We report the calculated density, net spin moment per atom, degree of spin polarisation near the Fermi level and volume per atom of 7 crystals that contain boron. All values come from PBE runs in GPAW 26.7.0.

```
crystal,structure,density (g/cm³),net moment per atom (μB),degree of spin polarisation (%),volume per atom (Å³)
Fe2NiPtB2,Fmm2,10.72,0.74,29.8,9.99
Co2B,I4/mcm,8.14,0.69,49.1,8.75
CoPdB,Fmmm,9.27,0.35,49.0,10.52
FeCoB2,Pmc2_1,7.16,0.27,61.1,7.90
CoNiB,Fmmm,8.15,0.23,26.0,8.72
Fe3NiB4,Cm,6.98,0.21,23.4,8.01
CoNi2PtB2,Fmm2,11.16,0.17,9.9,9.74
```

With 11.16 g/cm³, CoNi2PtB2 shows the highest density. Fe3NiB4 shows the lowest, with 6.98 g/cm³. Crystals with a higher density tend to have a larger volume per atom as well. CoNi2PtB2 departs from this trend: its density of 11.16 g/cm³ exceeds the 9.27 g/cm³ of CoPdB, yet its volume per atom of 9.74 Å³ is smaller than the 10.52 Å³ of CoPdB. Two quantities determine density: the mean atomic mass and the volume per atom. Their ratio, with mass in u and volume in Å³, gives g/cm³ after multiplication by 1.6605.